**A table of volume per atom, shear modulus and elastic constant C12 for crystals of space group P3m1**

This table summarizes volume per atom, shear modulus and elastic constant C12 of 14 crystals of space group P3m1, as computed at the PET-OMAD-S level with UPET 0.3.1.

| crystal | volume per atom (Å³) | shear modulus (GPa) | C12 (GPa) |
|---|---|---|---|
| Hg4Te2SeS | 30.75 | 11.98 | 40.1 |
| Li2Ga2InAs | 19.13 | 15.86 | 49.4 |
| Al2Pt4P3I3 | 20.60 | 21.99 | 81.0 |
| CaAl2GaAs | 21.31 | 24.07 | 43.3 |
| InAg2Au | 18.15 | 25.05 | 86.0 |
| Li2AlGa2As | 17.60 | 25.08 | 48.7 |
| Zn6Te2SeS3 | 22.57 | 27.22 | 45.3 |
| Al2Ga2Sb3P | 26.43 | 28.63 | 39.8 |
| Al3Ga2BSb6 | 26.97 | 28.88 | 36.3 |
| AlGa2AsP2 | 21.04 | 41.29 | 47.9 |
| HfMoN | 13.36 | 92.05 | 125.5 |
| Hf5TaCN5 | 11.36 | 150.17 | 143.1 |
| Hf2TiCN2 | 10.99 | 168.19 | 125.0 |
| ZrNb2Mo3N6 | 10.41 | 175.90 | 198.3 |

- We find the lowest elastic constant C12 for Al3Ga2BSb6, 36.3 GPa, and the highest for ZrNb2Mo3N6, 198.3 GPa.
- A higher elastic constant C12 mostly goes with a smaller volume per atom, though not in every case.
- An exception is Al2Pt4P3I3, whose elastic constant C12 of 81.0 GPa exceeds that of Li2AlGa2As (48.7 GPa), yet whose volume per atom (20.60 Å³) is larger than that of Li2AlGa2As (17.60 Å³).
- Among the 4 crystals that contain nitrogen, the mean elastic constant C12 is 148.0 GPa. For all others it is 51.8 GPa.